# A computational survey of maximum gap near the Fermi level and defect formation energy in point defects in crystals that contain antimony

This table collects PBEsol results for the maximum gap near the Fermi level and defect formation energy of 9 point defects in crystals that contain antimony. I performed the calculations with the unnamed code.

\begin{tabular}{lrrrr}
\hline
crystal & crystal structure & defect & max. gap near the Fermi level (eV) & defect formation energy (eV) \\
\hline
ZrHf2Ni4Sb4 & I-42m & Sb interstitial, cell of 34 atoms & 0.458 & 1.58 \\
CdSbS2Br & C2/m & Br vacancy, cell of 29 atoms & 1.519 & 2.60 \\
AlGaInSb3 & Cm & Cu interstitial, cell of 37 atoms & 0.229 & 1.47 \\
SrSb2O6 & P-31m & O vacancy, cell of 26 atoms & 1.651 & 3.69 \\
Al4GaSbAs4 & R3m & Ga-on-Al antisite (site 3 of 4), cell of 40 atoms & 0.422 & 0.27 \\
Zn2BiSbO6 & R-3 & Zn vacancy, cell of 39 atoms & 2.134 & 4.41 \\
GaAlSb2 & P3m1 & Al-on-Ga antisite, cell of 36 atoms & 0.244 & -0.02 \\
NbSbO4 & Pna2\_1 & Nb interstitial, cell of 49 atoms & 0.719 & 1.29 \\
AlGaSbP & Cm & Al-on-Ga antisite, −1.5\% biaxial strain in the (10-10) plane, cell of 36 atoms & 0.206 & -0.04 \\
\hline
\end{tabular}

In terms of defect formation energy, the Zn vacancy in Zn2BiSbO6 (4.41 eV) and the Al-on-Ga antisite in AlGaSbP (-0.04 eV) mark the two ends of the set. A larger maximum gap near the Fermi level mostly goes along with a higher defect formation energy in this set. An exception is found for the Ga-on-Al antisite in Al4GaSbAs4 and the Cu interstitial in AlGaInSb3: the maximum gap near the Fermi level of the Ga-on-Al antisite in Al4GaSbAs4 is larger (0.422 eV against 0.229 eV), yet its defect formation energy is lower (0.27 eV against 1.47 eV). The mean defect formation energy is 0.42 eV for the 4 crystals that contain gallium and 2.71 eV for those that do not.